Mean nearest-neighbour distance and formation energy in crystals that contain silicon

I ran PET-MAD-S 1.6 calculations in UPET 0.3.1 for 16 crystals that contain silicon, and the table collects the resulting mean nearest-neighbour distance and formation energy. The mean atomic mass in the table follows from the formula alone, not from any calculation.

| crystal | structure | mean atomic mass (u) | mean nearest-neighbour distance (Å) | formation energy (eV/atom) |
|---|---|---|---|---|
| HfSi2Ge2SnN8 | Pm | 43.6 | 1.8061 | -0.68 |
| VWSiC | Pmm2 | 68.7 | 2.2255 | -0.11 |
| SiGe3 | P6_3mc | 61.5 | 2.4150 | 0.01 |
| Si2GeSn | P31m | 61.9 | 2.4316 | 0.09 |
| Mo2SiP | P-6m2 | 62.7 | 2.4574 | -0.53 |
| Pt2SiGe | Pmn2_1 | 122.7 | 2.4640 | -0.57 |
| SiGe2Sn | Imm2 | 73.0 | 2.4716 | 0.07 |
| Sc2Pt3Si2 | Pbam | 104.5 | 2.5325 | -1.26 |
| CaSi2 | I4_1/amd | 32.1 | 2.5485 | -0.41 |
| ZrTiV2Si4 | Pmmm | 44.2 | 2.5632 | -0.35 |
| Ti2CuAuSi4 | P-4m2 | 58.6 | 2.5741 | -0.37 |
| NbSi2 | P6_222 | 49.7 | 2.5746 | -0.53 |
| W3MoSi7Ge | Pmm2 | 76.4 | 2.5849 | -0.29 |
| Cu2HgSiTe4 | I-42m | 108.3 | 2.5964 | -0.16 |
| TaW2MoSi8 | P2/m | 72.4 | 2.6030 | -0.36 |
| Li2La2Si3 | Cmcm | 53.7 | 2.7103 | -0.69 |

There is no obvious pattern connecting the formation energy with the mean nearest-neighbour distance in this set. Li2La2Si3 has the largest mean nearest-neighbour distance here (2.7103 Å), while HfSi2Ge2SnN8 sits at the other end with 1.8061 Å.